We consider 9 crystals of space group Amm2 that contain oxygen. Their band gaps were calculated with VASP at the PW91 level and are listed below. Structural relaxation was carried out beforehand, with PBEsol. The mean atomic mass is included for reference. It is derived from the formula, not from the calculations.

| crystal | mean atomic mass (u) | band gap (eV) |
|---|---|---|
| BaSrHf2O6 | 67.8 | 2.896 |
| Hf3SnO8 | 65.2 | 3.054 |
| ZrHf3O8 | 62.9 | 4.432 |
| Hf3TiO8 | 59.3 | 2.772 |
| Sr2ZrPbO6 | 57.0 | 0.971 |
| K2NaLiTa4O12 | 51.2 | 2.316 |
| K2TiWO6 | 40.6 | 0.208 |
| K2TiTeO6 | 35.0 | 0.000 |
| K2TiMoO6 | 31.8 | 0.555 |

On the whole, the crystals with the larger band gap are also those with the higher mean atomic mass. An exception is ZrHf3O8. Its band gap of 4.432 eV exceeds the 2.896 eV of BaSrHf2O6, but its mean atomic mass, 62.9 u, is lower than that of BaSrHf2O6, 67.8 u.